Here are the density and mean nearest-neighbour distance of 15 crystals that contain oxygen, as obtained from PBEsol calculations with GPAW. The mean atomic mass is not a calculated result. It follows directly from the chemical formula.

| crystal | mean atomic mass (u) | density (g/cm³) | mean nearest-neighbour distance (Å) |
|---|---|---|---|
| TiGeSn2O8 (R3m) | 40 | 2.62 | 1.793 |
| MgSiO3 (C2/m) | 20 | 3.30 | 1.711 |
| AlHO2 (Pmn2_1) | 15 | 3.52 | 1.362 |
| ScTiO3 (cubic perovskite) | 28 | 4.25 | 2.059 |
| ZrNbGe2O6 (Pmm2) | 43 | 5.29 | 1.978 |
| GeSnO4 (I-4m2) | 43 | 5.83 | 1.928 |
| BaZrTiSnO6 (F-43m) | 49 | 6.17 | 2.155 |
| La2MgTiO6 (P4/mmm) | 45 | 6.25 | 2.068 |
| ZnIn2SnO6 (P-6m2) | 51 | 6.69 | 2.037 |
| BaSnO3 (I4/mcm) | 61 | 7.20 | 2.230 |
| ZnCdRh4O8 (F-43m) | 51 | 7.32 | 2.041 |
| RuO2 (Pa-3) | 44 | 7.93 | 1.970 |
| WGeO4 (Cmmm) | 53 | 8.61 | 1.913 |
| Bi2O3 (Pccn) | 93 | 8.82 | 2.123 |
| Hf2TiC2O (I4/mmm) | 74 | 10.74 | 2.175 |

There is a tendency for the mean nearest-neighbour distance to be larger where the mean atomic mass is higher. WGeO4 has a higher mean atomic mass than ScTiO3 (53 u vs. 28 u), yet the mean nearest-neighbour distance of WGeO4 is smaller: 1.913 Å vs. 2.059 Å.